Listed below are the density and volume per atom of 10 crystals of three elements, as calculated with PBE in VASP. Of the listed quantities, only the mean atomic mass is not a calculated result, since the formula fixes it.

\begin{tabular}{lrrr}
\hline
crystal & density (g/cm³) & mean atomic mass (u) & volume per atom (Å³) \\
\hline
Lu4SiF (P4/mmm) & 8.6 & 124.49 & 24.1 \\
CdHgP (P4\_2/mmc) & 7.3 & 114.66 & 25.9 \\
GaSn4S3 (P4/nmm) & 5.1 & 80.09 & 26.0 \\
Al3BSb4 (P-43m) & 4.4 & 72.35 & 27.0 \\
CdGeS2 (P4/mmm) & 5.1 & 62.29 & 20.4 \\
HfHCl3 (cubic perovskite) & 4.0 & 57.17 & 23.8 \\
Ge3BiH4 (Pm-3m) & 6.8 & 53.86 & 13.2 \\
ZnBeSe (P-6m2) & 5.1 & 51.12 & 16.5 \\
NaCrO2 (R-3m) & 4.3 & 26.75 & 10.4 \\
Al3Si2F (R-3m) & 2.3 & 26.02 & 18.9 \\
\hline
\end{tabular}

Of all entries, Al3BSb4 has the largest volume per atom (27.0 Å³) and NaCrO2 the smallest (10.4 Å³). A larger volume per atom usually goes with a higher mean atomic mass in this table, with some exceptions. For Al3BSb4 and Lu4SiF the tendency is reversed: volume per atom 27.0 Å³ against 24.1 Å³, mean atomic mass 72.35 u against 124.49 u, so Al3BSb4 has the larger volume per atom but the lower mean atomic mass. Likewise, Al3Si2F has a larger volume per atom than Ge3BiH4 (18.9 Å³ and 13.2 Å³, respectively), while its mean atomic mass is lower than that of Ge3BiH4 (26.02 u against 53.86 u).